# Crystals with the antifluorite structure and their calculated mean nearest-neighbour distance, minimum optical phonon frequency, Fermi velocity and formation energy

The mean nearest-neighbour distance, minimum optical phonon frequency, Fermi velocity and formation energy of 10 crystals with the antifluorite structure were calculated with HSE06, using the unnamed plane-wave code, and are collected in the table.

```
crystal,mean nearest-neighbour distance (Å),min. optical phonon at Γ (cm⁻¹),mean Fermi velocity (×10⁵ m/s),formation energy (eV/atom)
Cd2Pt,2.775,119.43,12.7,-0.31
In2Pd,2.772,127.02,13.6,-0.54
Zn2Si,2.558,137.68,10.5,0.12
Zn2Ge,2.608,131.73,10.6,0.07
Zn2Sn,2.777,110.30,12.3,0.13
Al2Co,2.421,271.00,7.4,-0.08
In2Ag,2.884,99.30,14.6,-0.04
Cd2Si,2.789,104.49,9.4,0.21
In2Au,2.853,113.23,13.7,-0.27
In2Rh,2.736,143.30,10.5,-0.45
```

The data show a tendency for the mean nearest-neighbour distance to be smaller in crystals whose minimum optical phonon frequency is higher. In2Au and Zn2Sn depart from this tendency. In2Au has the higher minimum optical phonon frequency (113.23 cm⁻¹ against 110.30 cm⁻¹), yet its mean nearest-neighbour distance (2.853 Å) is larger than that of Zn2Sn (2.777 Å). For Zn2Si 137.68 cm⁻¹, Zn2Ge 131.73 cm⁻¹, Zn2Sn 110.30 cm⁻¹, which differ only in one element taken down a group, the minimum optical phonon frequency falls steadily. The minimum optical phonon frequency ranges from 99.30 cm⁻¹ for In2Ag to 271.00 cm⁻¹ for Al2Co.